# The shear modulus and minimum optical phonon frequency of crystals of four elements from calculation

I ran PET-MAD-S 1.6+D3(BJ) calculations in UPET 0.3.1 for 9 crystals of four elements, and the table gives their shear modulus and minimum optical phonon frequency.

<table>
<tr><th>crystal</th><th>shear modulus (GPa)</th><th>min. optical phonon at Γ (cm⁻¹)</th></tr>
<tr><td>BiAsN2F2 (C2/c)</td><td>27</td><td>64.45</td></tr>
<tr><td>Mo2TeSe2S (P2_1/m)</td><td>25</td><td>16.12</td></tr>
<tr><td>WMoTeSe3 (Pmc2_1)</td><td>32</td><td>20.82</td></tr>
<tr><td>CaMgZn4As4 (P2/m)</td><td>33</td><td>64.09</td></tr>
<tr><td>Y2Sc2InN5 (C2/m)</td><td>119</td><td>102.64</td></tr>
<tr><td>Ge2Sn2Se7S (Cm)</td><td>18</td><td>23.78</td></tr>
<tr><td>ZrHfSeS3 (Pm)</td><td>22</td><td>66.23</td></tr>
<tr><td>HfSiSn2O8 (Cmmm)</td><td>122</td><td>85.37</td></tr>
<tr><td>YScAlN3 (P3m1)</td><td>129</td><td>155.48</td></tr>
</table>

The highest minimum optical phonon frequency in the table belongs to YScAlN3 (155.48 cm⁻¹), the lowest to Mo2TeSe2S (16.12 cm⁻¹). Crystals with a higher minimum optical phonon frequency mostly have a higher shear modulus as well. An exception to this is ZrHfSeS3. Its minimum optical phonon frequency (66.23 cm⁻¹) is higher than that of WMoTeSe3 (20.82 cm⁻¹), yet its shear modulus (22 GPa) is lower than the 32 GPa of WMoTeSe3. For the crystals that contain selenium, 4 in all, the mean minimum optical phonon frequency comes to 31.74 cm⁻¹, against 94.41 cm⁻¹ for the remaining ones.